## Computed volume per atom, formation energy and density for crystals that contain molybdenum

This table covers 8 crystals that contain molybdenum. For each crystal it gives the volume per atom, formation energy and density. The values come from calculations with PBE in VASP.

```
crystal     structure  volume per atom (Å³)  formation energy (eV/atom)  density (g/cm³)
Rb4MoSe2S2       Cmm2                  36.5                      −0.845              3.3
HfMoSe4         P-4m2                  22.2                      −0.485              7.3
Mo4P2C          P-62m                  13.4                      −0.397              8.1
CrMo2          I4/mmm                  14.5                       0.072              9.3
CuMo           P4/mmm                  13.9                       0.239              9.5
TaWMoP3          P3m1                  15.0                      −0.661             10.2
ZrHf2MoN4        P4mm                  11.5                      −1.357             10.9
Hf2WMoN4        P-6m2                  10.9                      −0.813             13.2
```

For these crystals, knowing the density does not help to guess the formation energy.